We begin with a table of 14 films with (110) faces that contain oxygen and their minimum direct gap, surface energy, electron affinity and ionisation energy. The values come from calculations with r2SCAN, carried out in VASP 6.6.1.

| crystal | crystal structure | film | minimum direct gap (eV) | surface energy (J/m²) | electron affinity (eV) | ionisation energy (eV) |
|---|---|---|---|---|---|---|
| PbO2(110) | rutile | 10.6 Å | 0.3 | 0.848 | 7.24 | 7.46 |
| ZnO(110) | zinc blende | 8.1 Å | 1.6 | 1.163 | 4.46 | 6.06 |
| SnO2(110) | rutile | 6.8 Å | 1.7 | 1.208 | 6.41 | 8.08 |
| GeO2(110) | rutile | 9.4 Å | 2.0 | 1.293 | 5.99 | 8.02 |
| BSbO4(110) | I4_1/amd | 8.9 Å | 2.1 | 1.400 | 6.40 | 8.51 |
| SnPbO3(110) | Cmcm | 6.2 Å | 2.2 | 0.875 | 3.43 | 5.57 |
| SiO2(110) | C222_1 | 13.0 Å | 2.4 | 1.996 | 4.21 | 6.61 |
| BiVO4(110) | I4_1/amd | 7.7 Å | 2.4 | 0.631 | 5.29 | 7.72 |
| Ba2YNbO6(110) | Fm-3m | 8.9 Å | 2.7 | 1.433 | 2.78 | 5.50 |
| BaO2(110) | I4/mmm | 13.3 Å | 2.8 | 0.489 | 0.57 | 3.36 |
| NaNO2(110) | Imm2 | 11.9 Å | 2.8 | 0.170 | 3.23 | 6.02 |
| Ba2CaMoO6(110) | Fm-3m | 5.9 Å | 3.0 | 0.968 | 2.03 | 4.91 |
| HfSnO4(110) | I4_1md | 9.7 Å | 3.0 | 1.519 | 5.16 | 8.15 |
| Li2SiO3(110) | Cmc2_1 | 4.6 Å | 4.9 | 1.702 | 2.09 | 6.79 |

The minimum direct gap ranges from 0.3 eV for PbO2(110) to 4.9 eV for Li2SiO3(110). There is a tendency in the table for the minimum direct gap to be smaller where the electron affinity is larger. HfSnO4(110) and Ba2YNbO6(110) are one example that goes against this tendency. HfSnO4(110) has the larger electron affinity (5.16 eV against 2.78 eV), but its minimum direct gap is larger: 3.0 eV against 2.7 eV. A further exception is BSbO4(110) compared with ZnO(110): its electron affinity is larger (6.40 eV against 4.46 eV), yet its minimum direct gap is larger (2.1 eV against 1.6 eV).